# Calculated elastic constant C11, elastic constant C13 and mean nearest-neighbour distance of crystals of two elements

The table lists the elastic constant C11, elastic constant C13 and mean nearest-neighbour distance of 9 crystals of two elements, calculated with PBE+D3(BJ) in VASP.

```
crystal  structure  C11 (GPa)  C13 (GPa)  mean nearest-neighbour distance (Å)
SbI3         P-31m      27.66       4.49                                3.032
HfSe2       P6_3mc     117.76       9.49                                2.666
GaTe      P6_3/mmc      72.44      10.04                                2.560
MoS2      P6_3/mmc     232.23      10.98                                2.399
CdCl2    CdI2 type      55.52      11.03                                2.655
TiS2        P6_3mc     141.16      12.74                                2.408
CdSe        P3_221      40.06      14.80                                2.639
BeTe      wurtzite     123.04      22.60                                2.416
HfO2        P6_3mc     379.50      26.92                                2.098
```

A higher elastic constant C11 mostly goes with a smaller mean nearest-neighbour distance. The trend does not hold for HfSe2 compared with CdSe. With an elastic constant C11 of 117.76 GPa against 40.06 GPa, HfSe2 still has the larger mean nearest-neighbour distance, 2.666 Å against 2.639 Å. SbI3 marks the upper end of the mean nearest-neighbour distance range with 3.032 Å, and HfO2 the lower end with 2.098 Å.